**Surface energy and band gap of films with (110) faces that contain tellurium**

I calculated the surface energy and band gap of 13 films with (110) faces that contain tellurium with PBE, using Quantum ESPRESSO, and collect the results in the table below.

| crystal | crystal structure | film | surface energy (J/m²) | band gap (eV) |
|---|---|---|---|---|
| MgZnTe2(110) | Pmc2_1 | 3.9 Å | 0.21 | 2.5 |
| ZnTe(110) | zinc blende | 4.4 Å | 0.18 | 2.3 |
| Pb5TeS4(110) | C2/m | 8.2 Å | 0.29 | 1.2 |
| SrTe(110) | rock salt | 7.1 Å | 0.62 | 1.0 |
| PbTe(110) | rock salt | 13.9 Å | 0.25 | 0.9 |
| HgTe(110) | zinc blende | 7.1 Å | 0.13 | 0.7 |
| ZrGeTe4(110) | Cmc2_1 | 11.5 Å | 0.51 | 0.5 |
| AlCuTe2(110) | I-42d | 6.5 Å | 0.28 | 0.3 |
| In2TeSe(110) | P4/mmm | 6.1 Å | 0.09 | 0.0 |
| Li2GaPTe(110) | P4/mmm | 7.7 Å | 0.33 | 0.0 |
| ReMoTe2S2(110) | Imm2 | 15.3 Å | 0.41 | 0.0 |
| TeSe(110) | P4/mmm | 11.6 Å | 0.10 | 0.0 |
| CoTe2(110) | Pa-3 | 8.9 Å | 0.54 | 0.0 |

In this set, the surface energy is highest for SrTe(110) and lowest for In2TeSe(110), at 0.62 J/m² and 0.09 J/m² respectively. I see no systematic connection between the band gap and the surface energy in these data.